This section reports the band gaps of 8 crystals that contain arsenic. The values were computed at the HSEsol level using VASP. Each crystal structure had first been relaxed using PBEsol. The mean atomic mass is determined by the formula and does not depend on the calculations.

| crystal | mean atomic mass (u) | band gap (eV) |
|---|---|---|
| Al2In2As3P (Pm) | 67 | 1.73 |
| In2AsP (P-4m2) | 84 | 0.82 |
| AlGaIn4Sb2As4 (P3m1) | 92 | 0.43 |
| BaMg2As2 (P-3m1) | 67 | 1.66 |
| AlGa2SbAs2 (Imm2) | 73 | 1.19 |
| Ga5As3P2 (R3m) | 64 | 1.74 |
| AlGa2As3 (Imm2) | 65 | 1.67 |
| Al3In2As2P3 (R3m) | 55 | 1.98 |

The band gap ranges from 0.43 eV for AlGaIn4Sb2As4 to 1.98 eV for Al3In2As2P3. The band gap and the mean atomic mass tend to move in opposite directions. Al2In2As3P and AlGa2As3 run against this tendency. Al2In2As3P has the larger band gap (1.73 eV against 1.67 eV), yet its mean atomic mass is higher (67 u against 65 u). Calculations of this kind do not show whether all of these crystals can be made. Some of them exist only on paper.